## A comparison of formation energies across crystals of three elements

Calculations with PBE in Quantum ESPRESSO provide the formation energies of the 6 crystals of three elements shown in the table below. The column of mean atomic mass is obtained from the formula of each crystal rather than from the calculations.

```
crystal   structure  formation energy (eV/atom)  mean atomic mass (u)
In5B2Sb7        R3m                       0.259                   103
TiSiO4          R3m                      -2.902                    23
Al8SbP7         R3m                      -0.542                    35
CaIrS3         Cmcm                      -0.912                    66
Cd7Te6Se       R-3m                      -0.298                   117
AlGa5Sb6         Cm                      -0.164                    92
```

Of the crystals listed, In5B2Sb7 has the highest formation energy, at 0.259 eV/atom, and TiSiO4 the lowest formation energy, at -2.902 eV/atom. The table shows a broad tendency for the mean atomic mass to follow the formation energy: where the formation energy is higher, the mean atomic mass is usually higher too. One departure concerns In5B2Sb7 and Cd7Te6Se. With a formation energy of 0.259 eV/atom, In5B2Sb7 exceeds Cd7Te6Se (-0.298 eV/atom), while its mean atomic mass, at 103 u, is lower than that of Cd7Te6Se, at 117 u. Separating out the 3 crystals that contain antimony gives a mean formation energy of -0.149 eV/atom for this group and -1.371 eV/atom for the others.